Crystals that contain indium: elastic constant C11, Young's modulus, minimum optical phonon frequency and Poisson's ratio

These are my PET-OMAD-S results from UPET 0.3.1 for 12 crystals that contain indium, listing the elastic constant C11, Young's modulus, minimum optical phonon frequency and Poisson's ratio of each.

```
crystal        structure  C11 (GPa)  Young's modulus (GPa)  min. optical phonon at Γ (cm⁻¹)  Poisson's ratio
In2CdTe4             I-4         35                  34.54                            45.65           0.2673
Al2Ga3InP6          P3m1        131                 100.91                            40.76           0.2805
AlInSe3         P6_3/mmc         89                  56.74                           −81.06           0.3575
Al4InSb5             R3m         91                  68.57                            30.14           0.2688
InAu2Pd             P3m1        131                  69.56                            60.45           0.4075
Ti3InC             Pm-3m        283                 201.04                           163.39           0.2716
AlIn3P4            P-4m2        121                  85.54                            60.31           0.2960
AlInO3          P6_3/mmc        297                 234.87                            91.74           0.2962
GaInPt      half-Heusler        132                  60.40                           132.98           0.4044
In4AsP3            P-4m2        109                  77.18                            51.66           0.2936
HfInAu      half-Heusler        185                 147.07                           139.63           0.3039
In4SbAs3           I-42m         72                  63.20                            47.25           0.2928
```

As a rough trend, the entries with a higher elastic constant C11 also have a higher Young's modulus. One case that doesn't fit is GaInPt compared with In4AsP3. The elastic constant C11 of GaInPt is 132 GPa and that of In4AsP3 is 109 GPa, but the Young's modulus of GaInPt (60.40 GPa) is lower than the 77.18 GPa of In4AsP3. AlInO3 has the highest Young's modulus in the table at 234.87 GPa, and In2CdTe4 has the lowest Young's modulus at 34.54 GPa. In the table I list imaginary frequencies as negative numbers, so any negative entry means the structure is not stable in this form.